**Volume per atom and elastic constant C33 for a set of crystals of space group P-6m2**

This table covers 14 crystals of space group P-6m2. The volume per atom and elastic constant C33 shown for each were calculated with PBEsol, with the unnamed code as the code.

| crystal | volume per atom (Å³) | C33 (GPa) |
|---|---|---|
| SrMgGe | 27.46 | 40.0 |
| Ca6InAg | 31.23 | 48.3 |
| Cu3Ag3Sn2 | 16.14 | 169.7 |
| ScAl3C3 | 13.33 | 228.1 |
| In2Ni3Pd | 15.83 | 233.1 |
| TiAl2Cu | 14.67 | 254.5 |
| ZrTaAlC | 15.36 | 275.9 |
| TaAlMoC | 13.62 | 333.8 |
| WP2 | 16.16 | 458.8 |
| W2SiB | 12.86 | 496.5 |
| HfNbC2 | 12.03 | 640.6 |
| NbMoN2 | 10.27 | 754.4 |
| Ta3V2N5 | 9.80 | 874.0 |
| WMo2C3 | 10.20 | 924.0 |

As a rule of thumb for this table, the larger the volume per atom, the lower the elastic constant C33, although the trend is not strict. For WP2 against ScAl3C3 it works the other way: the larger volume per atom belongs to WP2 (16.16 Å³ against 13.33 Å³), but the elastic constant C33 of WP2 is higher (458.8 GPa against 228.1 GPa).